## Computed maximum zone-centre phonon frequency without LO shift and elastic constant C12 in a set of crystals that contain strontium

For 11 crystals that contain strontium, the maximum zone-centre phonon frequency without LO shift and elastic constant C12 were calculated with MACE-MPA-0, using MACE 0.3.16. The results are given in the following table.

| crystal | max. phonon at Γ, no LO shift (cm⁻¹) | C12 (GPa) |
|---|---|---|
| SrHf2SnO6 (P4/mmm) | 768 | 89.6 |
| Sr3VMoO7 (I4mm) | 575 | 86.0 |
| SrNbSeO2 (P4/mmm) | 367 | 103.3 |
| BaSr2Ru3O9 (P4/mmm) | 610 | 135.9 |
| SrVS3 (P6_3/mmc) | 360 | 42.8 |
| Ba2SrRuS6 (R-3) | 352 | 50.7 |
| SrGeCO (P3m1) | 491 | 56.5 |
| SrCaTi2O6 (Fm-3m) | 840 | 105.3 |
| Sr2TiIrS6 (I4/m) | 387 | 63.4 |
| Sr3SnSe (P3m1) | 160 | 39.4 |
| BaSr2Ge3O9 (P4/mmm) | 633 | 111.6 |

In general, the elastic constant C12 is higher where the maximum zone-centre phonon frequency without LO shift is higher. Compared with BaSr2Ru3O9, SrHf2SnO6 has a higher maximum zone-centre phonon frequency without LO shift, 768 cm⁻¹ against 610 cm⁻¹. Its elastic constant C12, however, is lower: 89.6 GPa against 135.9 GPa.

A further exception concerns Sr3VMoO7 and SrNbSeO2. Sr3VMoO7 has the higher maximum zone-centre phonon frequency without LO shift of the two (575 cm⁻¹ against 367 cm⁻¹), yet its elastic constant C12 is lower than that of SrNbSeO2 (86.0 GPa against 103.3 GPa). Averaged over the 7 crystals that contain oxygen, the elastic constant C12 is 98.3 GPa, against 49.1 GPa for the remaining crystals. The elastic constant C12 ranges from 39.4 GPa for Sr3SnSe to 135.9 GPa for BaSr2Ru3O9.